Density of states near the Fermi level and Fermi velocity for crystals of two elements

Here we look at 11 crystals of two elements. Their density of states near the Fermi level and Fermi velocity were calculated with PBE, using FLEUR, and are collected in the table. The crystal structures used here had been relaxed beforehand with PBEsol. No calculation is needed for the mean atomic mass, which is determined by the formula alone.

```
crystal   structure  DOS within 0.2 eV of the Fermi level (states/eV per atom)  mean atomic mass (u)  mean Fermi velocity (×10⁵ m/s)
LiLa      CsCl type                                                      1.583                    73                             3.6
TiPt      CsCl type                                                      1.411                   121                             3.9
HfPd      CsCl type                                                      0.887                   142                             5.7
TiIn         P4/mmm                                                      0.785                    81                             3.7
Al3Mo    Cu3Au type                                                      0.749                    44                             4.1
TaW          P2_1/m                                                      0.740                   182                             5.6
GaP       rock salt                                                      0.531                    50                             8.3
Li3Cd         Fm-3m                                                      0.441                    33                             7.9
GaNi      CsCl type                                                      0.426                    64                             7.3
PtSi       wurtzite                                                      0.304                   112                             9.7
MnB2         P6/mmm                                                      0.303                    26                             5.1
```

Crystals with a higher Fermi velocity mostly have a lower density of states near the Fermi level. Check GaP and MnB2 for yourself. GaP has the higher Fermi velocity (8.3 ×10⁵ m/s, against 5.1 ×10⁵ m/s for MnB2), yet its density of states near the Fermi level (0.531 states/eV per atom) is higher than that of MnB2 (0.303 states/eV per atom).